The workflow computed surface energy, density of states near the Fermi level and work function for 12 films that contain hafnium. It used PBEsol as the method and GPAW 26.7.0 as the program. The results are collected in the following table.

```
crystal         crystal structure    film  surface energy (J/m²)  DOS within 0.2 eV of the Fermi level (states/eV per atom)  work function (eV)
Hf2Ti3N5(001)                Immm  22.9 Å                    3.1                                                       0.45               3.607
Hf3Ge2(100)                P4/mbm   3.6 Å                    2.4                                                       1.41               3.979
HfH2(100)                  I4/mmm   5.2 Å                    2.1                                                       0.31               2.767
Hf3C2N(001)                I4/mmm   6.9 Å                    2.1                                                       0.21               3.423
HfTiSi3Ge(100)                 C2   6.5 Å                    1.9                                                       0.59               4.192
Hf2TaC3(010)                 Immm   9.1 Å                    1.9                                                       0.21               3.680
Hf4CN2(100)                 I-4m2   6.8 Å                    1.8                                                       0.37               3.030
Hf2NbN3(001)                 Cmcm   6.7 Å                    1.7                                                       0.43               2.464
HfNiSi2(100)               Pmn2_1   7.7 Å                    1.6                                                       0.38               4.190
HfN(11-20)               wurtzite   8.6 Å                    1.4                                                       0.35               3.637
HfWN2(10-10)                P-3m1   7.6 Å                    1.3                                                       0.29               3.580
HfSn(001)                   P2_13  11.2 Å                    1.3                                                       0.63               3.913
```

No clear tendency links the density of states near the Fermi level to the surface energy in these data.